# Ionisation energy, minimum direct gap and electron affinity of films with (100) faces

For 16 films with (100) faces I computed the ionisation energy, minimum direct gap and electron affinity using HSE06 as implemented in VASP. The values are collected below. Before these calculations I relaxed the structures with PBEsol.

| crystal | crystal structure | film | ionisation energy (eV) | minimum direct gap (eV) | electron affinity (eV) |
|---|---|---|---|---|---|
| MgH2(100) | rutile | 15.6 Å | 6.81 | 4.7 | 2.48 |
| BaTe3(100) | P-42_1m | 7.9 Å | 5.69 | 1.7 | 3.96 |
| Zn5TeSeS3(100) | Imm2 | 7.9 Å | 5.66 | 2.5 | 3.15 |
| TeO2(100) | P4_32_12 | 9.6 Å | 6.48 | 3.9 | 2.62 |
| Al5As3P2(100) | I-4m2 | 7.9 Å | 5.96 | 2.3 | 4.12 |
| Cs2IF(100) | P4/mbm | 17.4 Å | 3.93 | 3.2 | 0.77 |
| LiBeAs(100) | P4/nmm | 7.5 Å | 4.47 | 2.2 | 2.52 |
| Al5SbAs4(100) | I-4m2 | 8.2 Å | 5.45 | 1.9 | 4.03 |
| Cu2AgCl3(100) | I-4m2 | 5.7 Å | 6.22 | 2.7 | 3.51 |
| In3As2P(100) | Imm2 | 8.5 Å | 5.40 | 1.7 | 3.70 |
| ScInO3(100) | C2/m | 11.5 Å | 7.20 | 3.7 | 3.58 |
| SiO2(100) | P4_12_12 | 7.5 Å | 9.37 | 7.4 | 1.94 |
| AlGa2Sb2As(100) | Imm2 | 8.5 Å | 5.08 | 1.2 | 3.86 |
| Ga2InSb2P(100) | I-4m2 | 4.3 Å | 4.91 | 1.1 | 3.85 |
| MgZnO2(100) | Pmmn | 6.0 Å | 5.88 | 2.5 | 3.40 |
| OsSbSe(100) | P2_1/c | 11.7 Å | 5.14 | 0.7 | 4.61 |

OsSbSe(100) has the largest electron affinity in the table, 4.61 eV, and Cs2IF(100) the smallest, 0.77 eV. There is a tendency for the electron affinity to be smaller in crystals whose minimum direct gap is larger, but it does not hold for every pair.

An exception I find is ScInO3(100), whose minimum direct gap (3.7 eV) is larger than that of LiBeAs(100) (2.2 eV) while its electron affinity (3.58 eV) is larger than that of LiBeAs(100) (2.52 eV). Mean electron affinity: 4.09 eV over the 4 crystals that contain antimony, 2.98 eV over the rest.